### Crystals that contain zirconium and their formation energy, density and mean nearest-neighbour distance

The calculations used PBEsol in Quantum ESPRESSO and cover 13 crystals that contain zirconium. For each, the table gives the formation energy, density and mean nearest-neighbour distance.

```
crystal              formation energy (eV/atom)  density (g/cm³)  mean nearest-neighbour distance (Å)
Zr2WMo3N6 (P3m1)                         -0.874             9.76                                2.178
ZrHfW2N4O4 (P1)                          -1.845             9.69                                1.979
ZrNi2Sb (Heusler)                        -0.461             9.05                                2.701
Zr4WC5 (R-3m)                            -0.748             8.34                                2.281
ZrHfCo4Si3Ge (Amm2)                      -0.761             8.29                                2.342
ZrZnCu2 (Heusler)                        -0.247             8.26                                2.646
Zr2Ru3MoSi3 (Amm2)                       -0.793             8.23                                2.515
ZrHfMo2O8 (Pmmm)                         -2.609             7.95                                2.144
Zr7HfC5N3 (Cm)                           -1.376             7.74                                2.294
Zr2Ga (I4/mcm)                           -0.509             7.10                                2.797
ZrTi2N3 (P-3m1)                          -1.920             6.26                                2.145
ZrTiSiGe (Pmm2)                          -0.592             6.03                                2.683
Sr2ZrNbO6 (Pmm2)                         -3.126             5.59                                2.191
```

Crystals with a higher formation energy tend to have a larger mean nearest-neighbour distance as well. ZrHfW2N4O4 and Sr2ZrNbO6 run against this tendency. ZrHfW2N4O4 has the higher formation energy of the two (-1.845 eV/atom against -3.126 eV/atom), yet its mean nearest-neighbour distance is smaller (1.979 Å against 2.191 Å). The formation energy is highest for ZrZnCu2 and lowest for Sr2ZrNbO6.